This brief collects calculated values of volume per atom, formation energy and density for 10 crystals of space group Cmcm. All calculations were done with MACE-MPA-0+D3(BJ) in MACE.

\begin{tabular}{lrrr}
\hline
crystal & volume per atom (Å³) & formation energy (eV/atom) & density (g/cm³) \\
\hline
CuBiTeCl2 & 24.9 & -0.557 & 6.29 \\
CuBiSeCl2 & 22.8 & -0.683 & 6.16 \\
CuBiSCl2 & 21.5 & -0.756 & 5.81 \\
LiHf2CuSe5 & 21.0 & -1.176 & 7.22 \\
AgCl & 20.1 & -0.539 & 5.91 \\
CuBiCl2O & 18.4 & -0.907 & 6.50 \\
NaH2ClO & 14.1 & -1.550 & 1.80 \\
AgH2ClO & 13.8 & -0.896 & 3.88 \\
MgGeO3 & 9.2 & -2.259 & 5.23 \\
LiHO & 7.6 & -1.673 & 1.74 \\
\hline
\end{tabular}

On the whole, the volume per atom and the formation energy rise together: a larger volume per atom mostly goes with a higher formation energy. Compare CuBiSeCl2 with AgCl: the volume per atom is 22.8 Å³ for CuBiSeCl2 and 20.1 Å³ for AgCl, so CuBiSeCl2 has the larger volume per atom. Its formation energy, however, is lower, -0.683 eV/atom against -0.539 eV/atom.